Here are entropy at 298 K and basal-plane thermal expansion coefficient at 300 K for 15 crystals of space group P-3m1. The calculations used PET-OMAD-S and were carried out in UPET. Mean atomic masses were not calculated by the method. They are taken from the formula.

```
crystal    mean atomic mass (u)  entropy at 298 K (J/(K·mol of atoms))  basal-plane thermal expansion coefficient at 300 K (×10⁻⁶/K)
MgPb2Se3                    113                                     46                                                          58.1
InAg2Au                     132                                     45                                                          28.8
Pb3TeSe2                    151                                     53                                                          28.0
SnPb2Se3                    128                                     52                                                          25.8
Sr2CaBi2                    127                                     49                                                          23.9
SnPb2SeS2                   113                                     47                                                          17.4
SrZn2P2                      56                                     32                                                          16.5
NiCuSb2                      91                                     38                                                          15.1
SrZn2As2                     74                                     38                                                          14.5
AlIn2N3                      50                                     20                                                          14.0
CaZn2P2                      47                                     30                                                          12.0
Al3Ni2                       40                                     24                                                          11.9
AgPt                        151                                     40                                                           9.5
CaAl2Si2                     30                                     25                                                           8.3
Hf2TaC3                      96                                     20                                                           6.0
```

A larger basal-plane thermal expansion coefficient at 300 K tends to go with a higher entropy at 298 K. Compare MgPb2Se3 with SnPb2Se3. The basal-plane thermal expansion coefficient at 300 K of MgPb2Se3, 58.1 ×10⁻⁶/K, is larger than the 25.8 ×10⁻⁶/K of SnPb2Se3. The entropy at 298 K of MgPb2Se3, 46 J/(K·mol of atoms), is lower than the 52 J/(K·mol of atoms) of SnPb2Se3. This goes against the tendency. The basal-plane thermal expansion coefficient at 300 K ranges from 6.0 ×10⁻⁶/K for Hf2TaC3 to 58.1 ×10⁻⁶/K for MgPb2Se3.